# Calculated formation energy, volume per atom and density of crystals of three elements

This table gives the formation energy, volume per atom and density of 12 crystals of three elements. The figures were calculated, using r2SCAN+rVV10 within the unnamed code.

| crystal | formation energy (eV/atom) | volume per atom (Å³) | density (g/cm³) |
|---|---|---|---|
| ScInTe3 (Cmc2_1) | -0.9195 | 33.01 | 5.458 |
| ZrTaTe4 (P2/m) | -0.7054 | 28.79 | 7.522 |
| LiInSe2 (Pna2_1) | -1.0269 | 25.92 | 4.479 |
| HgSO4 (F-43m) | -0.9313 | 24.83 | 3.306 |
| W3Te4S2 (P1) | -0.3635 | 23.67 | 8.776 |
| GeSnS2 (P4mm) | -0.2667 | 23.37 | 4.538 |
| Cd2SeS (P4/nmm) | -0.7249 | 21.33 | 6.535 |
| ZrSi3O8 (P3m1) | -3.0340 | 19.71 | 2.131 |
| InNiSn (I4/mmm) | -0.1369 | 19.10 | 8.470 |
| YSc5N6 (C2/m) | -2.1967 | 11.86 | 4.640 |
| NiPdB (P4/mbm) | -0.1354 | 10.13 | 9.609 |
| Mg3ZnO4 (P4/mmm) | -2.6664 | 9.34 | 4.495 |

The formation energy ranges from -3.0340 eV/atom for ZrSi3O8 up to -0.1354 eV/atom for NiPdB. The formation energy and the density tend to rise together: a higher formation energy mostly goes with a higher density.

One case running against this is GeSnS2, whose formation energy (-0.2667 eV/atom) exceeds that of Cd2SeS (-0.7249 eV/atom) while its density (4.538 g/cm³) is lower than that of Cd2SeS (6.535 g/cm³). Compare also HgSO4 with YSc5N6. Of the two, HgSO4 has the higher formation energy, -0.9313 eV/atom as opposed to -2.1967 eV/atom, and yet the lower density, 3.306 g/cm³ as opposed to 4.640 g/cm³. Averaged over the 3 crystals that contain oxygen, the formation energy is -2.2106 eV/atom. For the remaining crystals it is -0.7195 eV/atom.